For 8 crystals of space group Imm2, the table gives the estimated Vickers hardness, Debye temperature and Poisson's ratio. The values come from calculations with PET-OMAD-S, carried out in UPET 0.3.1. The formula alone fixes the mean atomic mass listed in the table.

| crystal | mean atomic mass (u) | estimated Vickers hardness (GPa) | elastic Debye temperature (K) | Poisson's ratio |
|---|---|---|---|---|
| Si8GeC | 30.9 | 8.6 | 564.0 | 0.258 |
| Ga3In2As3N2 | 69.2 | 6.0 | 320.4 | 0.301 |
| AlGa4As5 | 68.0 | 5.6 | 318.4 | 0.259 |
| Al3SbAs2 | 58.8 | 5.2 | 334.6 | 0.263 |
| Al3SbAsP | 51.4 | 4.9 | 348.9 | 0.285 |
| Al2Ga3Sb4As | 82.5 | 4.3 | 261.2 | 0.270 |
| In3As2P | 87.5 | 4.1 | 248.8 | 0.292 |
| In5Sb2P3 | 91.1 | 3.6 | 232.0 | 0.302 |

The Poisson's ratio broadly follows the mean atomic mass. Compare AlGa4As5 with Al3SbAsP. The mean atomic mass is 68.0 u for AlGa4As5 and 51.4 u for Al3SbAsP. The Poisson's ratio, however, is 0.259 for AlGa4As5 and 0.285 for Al3SbAsP, so it is lower for AlGa4As5. Of all crystals in the table, In5Sb2P3 has the highest Poisson's ratio, at 0.302. The lowest Poisson's ratio belongs to Si8GeC, at 0.258. Of the crystals in the table, 3 contain indium. Their Poisson's ratio averages 0.298, against 0.267 for the others.